Computed ionisation energy, electron affinity, minimum direct gap and surface energy for films that contain oxygen

Take 7 films that contain oxygen. Their ionisation energy, electron affinity, minimum direct gap and surface energy, as listed below, were obtained from r2SCAN calculations in the unnamed code.

```
crystal           crystal structure    film  ionisation energy (eV)  electron affinity (eV)  minimum direct gap (eV)  surface energy (J/m²)
ThZrTiO6(010)                    Cm   5.8 Å                    6.28                    2.60                      3.7                   1.12
RbReO4(001)                  I4_1/a   9.7 Å                    7.86                    3.09                      4.8                   0.18
Li3AlGa2O6(010)                  Cm   4.6 Å                    6.44                    3.56                      3.0                   1.00
Mg2ZnCdO4(11-20)               P3m1   5.0 Å                    5.70                    3.59                      2.1                   1.21
GaHO2(010)                     Pnma   7.4 Å                    6.92                    3.69                      3.2                   1.46
SrSnO3(001)                    Pnma  11.4 Å                    6.24                    4.32                      1.9                   1.41
SnO2(101)                    rutile  10.7 Å                    7.50                    6.21                      1.3                   1.74
```

The minimum direct gap and the electron affinity tend to go opposite ways. A larger minimum direct gap usually comes with a smaller electron affinity. There can be exceptions. RbReO4(001) and ThZrTiO6(010) break the pattern. The minimum direct gap of RbReO4(001) is larger: 4.8 eV against 3.7 eV. But its electron affinity is larger: 3.09 eV against 2.60 eV.